Below are the ionisation energy, electron affinity and minimum direct gap of 14 films that contain antimony. Each value was computed with HSE06 in VASP. The structures used here come from an earlier relaxation with r2SCAN.

```
crystal            crystal structure    film  ionisation energy (eV)  electron affinity (eV)  minimum direct gap (eV)
CaSb2O6(11-20)                 P-31m   8.0 Å                   8.313                   4.883                     3.43
GaHgSbTe(11-20)                  R3m   4.4 Å                   5.470                   3.629                     2.18
Al2SbAs(11-20)                  P3m1  12.5 Å                   5.309                   3.676                     1.80
AlIn2Sb3(100)                  I-4m2   4.5 Å                   5.263                   3.547                     1.72
Al2Ga3Sb4As(100)                Imm2   8.6 Å                   5.110                   3.903                     1.21
Al2InSb3(100)                  I-4m2  11.1 Å                   5.104                   3.960                     1.59
GaIn2Sb2As(11-20)               P3m1   8.8 Å                   5.053                   3.707                     1.39
InSb(110)                zinc blende   7.0 Å                   4.971                   4.164                     1.41
AlIn2SbP2(010)                  Imm2   6.4 Å                   4.964                   4.560                     1.18
In3Sb2As(010)                   Imm2  20.3 Å                   4.923                   4.215                     0.71
GaSb(110)                zinc blende  13.0 Å                   4.864                   3.781                     1.39
GaIn2Sb3(010)                   Imm2   6.8 Å                   4.862                   4.233                     0.99
Ge2Sb2Te5(010)                    Cm  12.0 Å                   4.783                   3.967                     0.89
CdSb(010)                       Pbca  12.4 Å                   4.770                   3.757                     1.18
```

As a rule, a higher ionisation energy goes with a larger minimum direct gap, though not in every case. Compare In3Sb2As(010) (ionisation energy 4.923 eV, minimum direct gap 0.71 eV) with CdSb(010) (ionisation energy 4.770 eV, minimum direct gap 1.18 eV). The ionisation energy is higher for In3Sb2As(010), but the minimum direct gap is smaller, contrary to the tendency. Another exception is Al2Ga3Sb4As(100). Its ionisation energy of 5.110 eV is higher than the 4.971 eV of InSb(110), yet its minimum direct gap, 1.21 eV, is smaller than that of InSb(110) (1.41 eV).